Each row gives one of 14 crystals of two elements, with the density, mean nearest-neighbour distance and formation energy calculated with PET-OMat-S in UPET.

\begin{tabular}{lrrrr}
\hline
crystal & structure & density (g/cm³) & mean nearest-neighbour distance (Å) & formation energy (eV/atom) \\
\hline
Th3Tl5 & Cmcm & 12.32 & 3.227 & -0.1592 \\
BiSb & rock salt & 8.37 & 3.202 & 0.0643 \\
Ta3Nb5 & Pmmm & 11.43 & 2.867 & 0.0033 \\
Ag5W3 & Im-3m & 13.36 & 2.803 & 1.0332 \\
Al5W & P6\_322 & 5.73 & 2.759 & -0.1504 \\
PtRu2 & Immm & 15.31 & 2.661 & 0.0175 \\
Li9Ge4 & P6\_3/mmc & 2.88 & 2.602 & -0.3539 \\
Cr3Ge & Cu3Au type & 7.64 & 2.600 & 0.1110 \\
Ta2Se3 & P2\_1/m & 9.70 & 2.590 & -0.7318 \\
CuRh2 & I4/mcm & 10.82 & 2.426 & 0.2898 \\
Si7Sn & C2/m & 2.97 & 2.386 & 0.0751 \\
Si11C & C222 & 3.09 & 2.356 & 0.5063 \\
CuS & Cccm & 4.38 & 2.297 & -0.1303 \\
AlH3 & R-3c & 1.43 & 1.721 & -0.0289 \\
\hline
\end{tabular}

Where the mean nearest-neighbour distance is larger, the density is usually higher as well. One exception is BiSb. It has a larger mean nearest-neighbour distance than PtRu2, 3.202 Å against 2.661 Å, but a lower density, 8.37 g/cm³ against 15.31 g/cm³. The mean nearest-neighbour distance hardly separates Ag5W3 from Al5W (2.803 Å against 2.759 Å), while the density does (13.36 g/cm³ against 5.73 g/cm³).